### Calculated density of states near the Fermi level, net spin moment per atom and degree of spin polarisation near the Fermi level of crystals that contain titanium

For 9 crystals that contain titanium, the density of states near the Fermi level, net spin moment per atom and degree of spin polarisation near the Fermi level come from calculations with r2SCAN+rVV10 in VASP 6.6.1. The table collects them. All structures come from an earlier relaxation with PBE. The mean atomic mass is not a result of the calculations. It follows from the formula.

| crystal | mean atomic mass (u) | DOS within 0.2 eV of the Fermi level (states/eV per atom) | net moment per atom (μB) | degree of spin polarisation (%) |
|---|---|---|---|---|
| LaTiBi2O6 (P3m1) | 70 | 0.30 | 0.100 | 93.81 |
| LuTiAl2O6 (P4/mmm) | 37 | 0.25 | 0.100 | 100.00 |
| YTiAl2O6 (P4/mmm) | 29 | 0.25 | 0.100 | 100.00 |
| Hf2TiCrN4 (P2/m) | 64 | 0.41 | 0.239 | 0.35 |
| LaTiFe4Si4 (C2/m) | 52 | 0.73 | 0.361 | 36.72 |
| CaTiBePb2 (P4/nmm) | 102 | 0.33 | 0.362 | 14.77 |
| La2TiFeO6 (P4/mmm) | 48 | 0.24 | 0.391 | 66.26 |
| TiCrCN (R3m) | 31 | 0.36 | 0.622 | 48.98 |
| LaTiFe2O6 (P3m1) | 39 | 0.20 | 0.900 | 100.00 |

Crystals with a higher density of states near the Fermi level mostly have a lower degree of spin polarisation near the Fermi level. LuTiAl2O6 and La2TiFeO6 break the tendency. With 0.25 states/eV per atom, LuTiAl2O6 has a higher density of states near the Fermi level than La2TiFeO6, which has 0.24 states/eV per atom. Yet the degree of spin polarisation near the Fermi level of LuTiAl2O6, 100.00 %, is higher than that of La2TiFeO6, 66.26 %.